## Computed formation energy, lattice parameter a and band gap for crystals of space group P4/mmm that contain chlorine

Calculations with PBE+D3(BJ) in VASP gave the formation energy, lattice parameter a and band gap of 8 crystals of space group P4/mmm that contain chlorine, which are collected in the table below. The mean atomic mass given in the table was not a result of the calculations but followed from the chemical formula. It is known that PBE+D3(BJ) tends to give band gaps below the measured values.

\begin{tabular}{lrrrr}
\hline
crystal & mean atomic mass (u) & formation energy (eV/atom) & a (Å) & band gap (eV) \\
\hline
Na2CaH2Cl2 & 22.71 & -1.17 & 4.141 & 2.62 \\
K2CaH2Cl2 & 27.31 & -1.34 & 4.410 & 3.48 \\
Rb2CaH2Cl2 & 40.56 & -1.34 & 4.557 & 3.67 \\
CuCl2 & 44.82 & -0.31 & 4.494 & 0.00 \\
Cs2CaH2Cl2 & 54.12 & -1.35 & 4.755 & 3.73 \\
CsPbBr2Cl & 107.07 & -1.54 & 5.796 & 1.53 \\
CsPbICl2 & 107.58 & -1.50 & 5.668 & 1.50 \\
CsPbI2Cl & 125.87 & -1.38 & 6.339 & 1.39 \\
\hline
\end{tabular}

The lattice parameter a ranged from 4.141 Å for Na2CaH2Cl2 to 6.339 Å for CsPbI2Cl. The mean atomic mass and the lattice parameter a generally rose together: a higher mean atomic mass mostly went with a larger lattice parameter a.

Compared with Rb2CaH2Cl2, CuCl2 had a higher mean atomic mass, 44.82 u against 40.56 u, and yet a smaller lattice parameter a, 4.494 Å against 4.557 Å, contrary to the tendency. Splitting the table gave a mean lattice parameter a of 5.934 Å for the 3 crystals that contain lead and of 4.471 Å for the others.